The table lists the maximum zone-centre phonon frequency without LO shift and density of 9 crystals of space group P-6m2 that contain oxygen, calculated with SevenNet-l3i5 in SevenNet.

| crystal | max. phonon at Γ, no LO shift (cm⁻¹) | density (g/cm³) |
|---|---|---|
| NaZnCO3F | 1435.2 | 3.375 |
| SrSn2PbO6 | 580.5 | 6.617 |
| Al2AgAuO4 | 667.6 | 7.650 |
| Na2TaZnO4 | 805.9 | 5.120 |
| NaAl2CuO4 | 781.8 | 3.927 |
| Ga2CdSiO6 | 965.6 | 5.051 |
| Na2NbZnO4 | 737.2 | 3.876 |
| In2CO | 483.7 | 6.790 |
| ZnAl2PbO6 | 700.8 | 5.891 |

With 7.650 g/cm³, Al2AgAuO4 shows the highest density of the crystals listed, whereas NaZnCO3F shows the lowest density, 3.375 g/cm³. Across the table, maximum zone-centre phonon frequency without LO shift and density tend to run in opposite directions: crystals with a higher maximum zone-centre phonon frequency without LO shift mostly have a lower density. Na2TaZnO4 and Na2NbZnO4 run counter to this trend. The maximum zone-centre phonon frequency without LO shift is 805.9 cm⁻¹ for Na2TaZnO4 and 737.2 cm⁻¹ for Na2NbZnO4, whereas the density is 5.120 g/cm³ and 3.876 g/cm³, so that the density of Na2TaZnO4 is higher despite its higher maximum zone-centre phonon frequency without LO shift. Averaged over the 4 crystals that contain sodium, the density is 4.075 g/cm³. For the remaining crystals, the mean is 6.400 g/cm³.